Calculated band gap, mean nearest-neighbour distance, elastic constant C12 and longitudinal speed of sound for crystals of three elements

Band gap, mean nearest-neighbour distance, elastic constant C12 and longitudinal speed of sound were calculated for 16 crystals of three elements with r2SCAN in VASP and are collected below.

| crystal | structure | band gap (eV) | mean nearest-neighbour distance (Å) | C12 (GPa) | longitudinal speed of sound (km/s) |
|---|---|---|---|---|---|
| KPbCl3 | cubic perovskite | 2.5 | 3.0570 | 7.40 | 3.35 |
| Cu2HgI4 | I-42m | 0.9 | 2.6474 | 19.86 | 2.34 |
| In2BiSb | P-4m2 | 0.0 | 2.8700 | 19.91 | 3.20 |
| Sn2Te3Se | R-3m | 0.0 | 2.8741 | 25.82 | 2.68 |
| Mg2TeS | I-42d | 3.1 | 2.5492 | 41.48 | 4.76 |
| Sc3PbC | Pm-3m | 0.0 | 2.4656 | 43.40 | 5.85 |
| SrSi2Ge2 | P-3m1 | 0.0 | 2.6036 | 43.87 | 4.78 |
| CrAgS2 | R3m | 1.1 | 2.4083 | 49.56 | 5.06 |
| AlAgS2 | I-42d | 2.5 | 2.3331 | 61.57 | 5.02 |
| SrCdO2 | P4/mmm | 0.5 | 2.4643 | 84.41 | 5.53 |
| Sc4InN5 | I4/m | 1.3 | 2.2151 | 111.71 | 8.79 |
| GdGaO3 | cubic perovskite | 2.8 | 2.0672 | 125.48 | 6.67 |
| B3P2N | P3m1 | 1.1 | 1.7735 | 136.24 | 11.50 |
| MnCo2Ge | Heusler | 0.0 | 2.4627 | 164.26 | 6.32 |
| Ta2NbC3 | P-3m1 | 0.0 | 2.2295 | 167.82 | 7.19 |
| TaW2N3 | R32 | 0.0 | 2.2023 | 209.84 | 6.49 |

Of all entries, TaW2N3 has the highest elastic constant C12 and KPbCl3 the lowest (209.84 GPa and 7.40 GPa). Crystals with a larger mean nearest-neighbour distance mostly have a lower elastic constant C12. Exception: MnCo2Ge has the larger mean nearest-neighbour distance (2.4627 Å vs 2.2151 Å for Sc4InN5), but its elastic constant C12 is higher (164.26 GPa vs 111.71 GPa).